Calculated formation energy and maximum atomic spin moment are given below for 7 crystals of space group R-3. All values were obtained with PBE+U using VASP.

| crystal | formation energy (eV/atom) | max. spin moment of an atom (μB) |
|---|---|---|
| Na6Cr6NiO14 | -2.102 | 2.8 |
| MnGeO3 | -2.103 | 4.6 |
| LiMnC2O6 | -1.969 | 4.3 |
| Mn3TeO6 | -1.919 | 4.6 |
| Mn7CoO12 | -1.805 | 4.0 |
| Li2CoNiF6 | -2.681 | 2.8 |
| NaFeAsO4 | -1.732 | 3.8 |

The maximum atomic spin moment shows no obvious dependence on the formation energy across the table.